Crystals that contain nitrogen compared by Drude plasma energy, Fermi velocity, formation energy and volume per atom

Below are Drude plasma energy, Fermi velocity, formation energy and volume per atom of 7 crystals that contain nitrogen, calculated with r2SCAN using the unnamed plane-wave code.

| crystal | structure | Drude plasma energy (eV) | mean Fermi velocity (×10⁵ m/s) | formation energy (eV/atom) | volume per atom (Å³) |
|---|---|---|---|---|---|
| HfTaCN | P4/mmm | 8.1 | 9.238 | -1.2663 | 11.4 |
| Ir2N | antifluorite | 6.9 | 5.664 | 1.5415 | 12.6 |
| NbMoN2 | Imm2 | 4.8 | 4.894 | -0.8964 | 10.5 |
| RuWN | R3m | 3.9 | 3.532 | 0.0473 | 11.6 |
| HfNbN2 | Pmm2 | 4.1 | 3.347 | -1.3881 | 11.4 |
| Hf2TiN | Cmmm | 3.6 | 3.219 | -0.9031 | 16.4 |
| AlWN2 | P3m1 | 3.4 | 2.417 | -0.7326 | 11.1 |

Where the Drude plasma energy is higher, the Fermi velocity is mostly higher as well. One exception is HfNbN2. Its Drude plasma energy is higher than that of RuWN (4.1 eV vs 3.9 eV), but its Fermi velocity is lower (3.347 ×10⁵ m/s vs 3.532 ×10⁵ m/s).